**Films that contain lead compared by work function and density of states near the Fermi level**

Using r2SCAN in the unnamed code, we obtained the work function and density of states near the Fermi level of 13 films that contain lead. The table shows them. The crystal structures were relaxed with PBEsol beforehand.

```
crystal,crystal structure,film,work function (eV),DOS within 0.2 eV of the Fermi level (states/eV per atom)
Th5In2Pb3(11-20),–,"9 Å, In at the surface",3.2,1.0
ThPb(11-20),–,"9 Å, Pb at the surface",3.2,0.7
Ti4HgPbC2(11-20),P-6m2,7.8 Å,3.6,0.7
Th5Sn2Pb3(11-20),–,"9 Å, Sn at the surface",3.2,0.7
Th5Ge2Pb3(11-20),–,"9 Å, Ge at the surface",3.0,0.7
RhPb(10-10),–,"11 Å, Pb at the surface",4.1,0.6
Rh7Ge2Pb5(10-10),–,"11 Å, Ge at the surface",4.2,0.5
SrVPbO4(001),–,"13 Å, Pb at the surface",3.0,0.4
Mg2Hg3Pb(001),–,"14 Å, Pb at the surface",3.7,0.3
Ge3Pb(11-20),P3m1,10.5 Å,4.5,0.3
SiGe3SnPb2C(010),Amm2,20.7 Å,4.5,0.3
Si2Ge3Pb(010),Imm2,6.1 Å,5.0,0.2
InPb4Te5(110),I4/mmm,6.4 Å,4.3,0.2
```

The 4 crystals that contain thorium have a mean work function of 3.2 eV. The others have a mean of 4.1 eV. Work function and density of states near the Fermi level mostly run in opposite directions. A larger work function usually comes with a lower density of states near the Fermi level. Ti4HgPbC2(11-20) and SrVPbO4(001) go against this trend. The work function of Ti4HgPbC2(11-20) is larger (3.6 eV against 3.0 eV). Yet its density of states near the Fermi level is higher: 0.7 states/eV per atom against 0.4 states/eV per atom.